## Band gaps of crystals that contain gallium

Here are 15 crystals that contain gallium with their band gaps. The values come from r2SCAN calculations run in GPAW. All structures come from an earlier relaxation with PBE. No calculation is behind the mean atomic mass. It is read off the formula.

```
crystal       structure  mean atomic mass (u)  band gap (eV)
AlGaO3              R3c                 28.94           4.33
ScGaN2             P3m1                 35.67           2.50
Lu2GaInO6         P-6m2                 63.05           2.37
YSc2AlGaInN6         C2                 39.53           2.13
YAlGa2N4          P-42m                 38.92           1.83
Al3GaAs3P            Cm                 50.80           1.78
AlGa2InP4            Cm                 50.64           1.58
Ga2InP3              R3                 57.86           1.22
Al2Ga2SbAs3        Fmm2                 67.49           0.90
AlGaSbP            Pmm2                 62.36           0.53
Al2Ga4SbN5         P3m1                 43.72           0.00
GaTlSeS          P4/mmm                 96.28           0.00
Ga3InSb3P           R3m                 90.03           0.00
Ga3BiAs2          I-4m2                 94.67           0.00
Al5GaAs5P          P3m1                 50.85           0.00
```

There is a rough inverse trend. A larger band gap usually comes with a lower mean atomic mass. Lu2GaInO6 and Al2Ga4SbN5 go against this. Lu2GaInO6 has the larger band gap of the two (2.37 eV against 0.00 eV), yet its mean atomic mass is higher: 63.05 u against 43.72 u. 4 of the crystals contain antimony. Their band gap averages 0.36 eV, while the others come to 1.61 eV. Not all of these crystals are necessarily makeable, and these calculations can't settle that. Some exist only on paper.